The maximum gap near the Fermi level, distance to the site's neighbours and change in volume per atom of point defects in crystals that contain zinc

The table below lists the maximum gap near the Fermi level, distance to the site's neighbours and change in volume per atom of 7 point defects in crystals that contain zinc. All values were calculated with r2SCAN+rVV10 in the unnamed plane-wave code.

```
crystal     crystal structure                                           defect  max. gap near the Fermi level (eV)  mean distance to neighbours (Å)  change in volume (%)
Zn2SeS                   P3m1  11.1% I, +1% biaxial strain in the (0001) plane                                2.04                            2.774                  0.98
ZnTe              zinc blende                       Mo-doped, cell of 32 atoms                                1.00                            2.638                  0.29
ZnSnP2                  I-42d                       Pb-doped, cell of 40 atoms                                1.08                            2.595                  0.52
Cu2ZnSnSe4                I-4                       Mo-doped, cell of 32 atoms                                0.31                            2.450                 -1.24
InGaZnO4                  R3m                       Sb-doped, cell of 28 atoms                                1.01                            2.274                  1.93
ZnMoO4                   P2/c                       In-doped, cell of 24 atoms                                2.57                            2.145                  2.61
MgZn3O4                 P-4m2                        F-doped, cell of 32 atoms                                1.51                            2.143                  1.86
```

There is a tendency here: a larger maximum gap near the Fermi level usually goes along with a larger change in volume per atom. The trend is not followed by Zn2SeS with 11.1% I and Sb-doped InGaZnO4. The maximum gap near the Fermi level of Zn2SeS with 11.1% I is larger (2.04 eV, against 1.01 eV for Sb-doped InGaZnO4), while the change in volume per atom of Zn2SeS with 11.1% I, at 0.98 %, is smaller than the 1.93 % of Sb-doped InGaZnO4. Mo-doped ZnTe and Sb-doped InGaZnO4 are close in maximum gap near the Fermi level, 1.00 eV against 1.01 eV, yet they differ clearly in change in volume per atom, 0.29 % against 1.93 %. We can split the table into two groups: 3 crystals that contain oxygen, with a mean change in volume per atom of 2.13 %, and the rest, with a mean of 0.14 %.